## Table of bulk modulus, Young's modulus, band gap and longitudinal speed of sound for crystals of space group P2_1 that contain silicon

We calculated the bulk modulus, Young's modulus, band gap and longitudinal speed of sound of 9 crystals of space group P2_1 that contain silicon. The method was r2SCAN, and the program was the unnamed code. The results are in the table.

| crystal | bulk modulus (GPa) | Young's modulus (GPa) | band gap (eV) | longitudinal speed of sound (km/s) |
|---|---|---|---|---|
| SiGeN2O | 103.20 | 193.90 | 4.47 | 7.515 |
| HfSiN2O | 86.43 | 114.56 | 4.17 | 5.216 |
| ZrSiN2O | 75.68 | 103.59 | 3.65 | 6.131 |
| SiSn | 53.81 | 99.14 | 0.35 | 4.658 |
| Ru2SiGe | 202.22 | 258.81 | 0.19 | 6.037 |
| NiRuSi2 | 230.31 | 277.15 | 0.00 | 7.061 |
| Re2SiGe | 245.33 | 237.67 | 0.00 | 5.116 |
| Co2SiGe | 208.41 | 272.35 | 0.00 | 6.588 |
| Mn2SiGe | 138.69 | 224.65 | 0.00 | 6.138 |

The mean band gap was 4.10 eV for the 3 crystals that contain oxygen. It was 0.09 eV for all other crystals. A larger band gap generally went with a lower bulk modulus. This was a tendency, not a strict rule. The tendency failed for SiGeN2O and SiSn. SiGeN2O had a larger band gap (4.47 eV against 0.35 eV). But its bulk modulus of 103.20 GPa was higher than the 53.81 GPa of SiSn.